This table lists the surface energy and mean nearest-neighbour distance of 13 films with (010) faces. The values were calculated with MACE-MPA-0 in MACE.

```
crystal         crystal structure    film  surface energy (J/m²)  mean nearest-neighbour distance (Å)
ZrVSe4(010)                    Pc  19.0 Å                    0.6                                 2.57
NbPt2(010)                   Immm   9.9 Å                    2.7                                 2.77
BaPSe3(010)                P2_1/c   4.1 Å                    0.3                                 2.44
FeCoNi(010)                  Imm2   8.8 Å                    2.5                                 2.46
FeNi(010)                  P4/mmm   5.4 Å                    2.4                                 2.46
AgW2(010)                    Fmmm   6.6 Å                    1.8                                 2.70
NaCdSb(010)                  Pnma   9.4 Å                    0.4                                 2.96
W3Si4Ge2(010)                C2/m   4.6 Å                    1.6                                 2.55
Ga3InP4(010)                   Cm   9.8 Å                    0.7                                 2.38
NiPtSiGe(010)              Pmc2_1  17.9 Å                    1.5                                 2.38
ZrNbZn2(010)                 Amm2   7.9 Å                    1.5                                 2.65
Fe3CoNiPd(010)               Amm2   7.4 Å                    2.1                                 2.49
HfNbO4(010)                  Pmmn   5.4 Å                    1.4                                 2.10
```

The surface energy does not show a clear connection to the mean nearest-neighbour distance here. I split the table into two groups. The 3 crystals that contain iron have a mean surface energy of 2.3 J/m². For the rest, the mean is 1.2 J/m².